### Crystals of four elements: calculated shear modulus, transverse speed of sound and elastic constant C13

We computed the shear modulus, transverse speed of sound and elastic constant C13 of 9 crystals of four elements with PET-OMat-S in UPET. The values are listed below.

```
crystal     structure  shear modulus (GPa)  transverse speed of sound (km/s)  C13 (GPa)
CrCdTeSe          R3m                  8.9                             1.310       30.2
VInGeC            R3m                  9.0                             1.298       64.5
AlIn2Sb2N        P3m1                 14.3                             1.639       32.4
SrAlGaSe4      P4/nbm                 15.9                             1.930       12.1
GeSnTeS           R3m                 17.3                             1.794       21.4
NaTiNCl           R3m                 37.6                             3.389       26.2
LaMnBiAs       I4/mmm                 39.0                             2.219       36.2
Hf2CoCuGe2        R3m                 73.3                             2.689       82.5
La2AlGaO6      P4/mmm                109.8                             4.026      118.7
```

Looking down the table, one sees that the transverse speed of sound mostly follows the shear modulus: crystals with a higher shear modulus usually have a higher transverse speed of sound. VInGeC is an exception to this trend: its shear modulus is higher than that of CrCdTeSe (9.0 GPa against 8.9 GPa), yet its transverse speed of sound is lower (1.298 km/s against 1.310 km/s). The transverse speed of sound ranges from 1.298 km/s for VInGeC to 4.026 km/s for La2AlGaO6.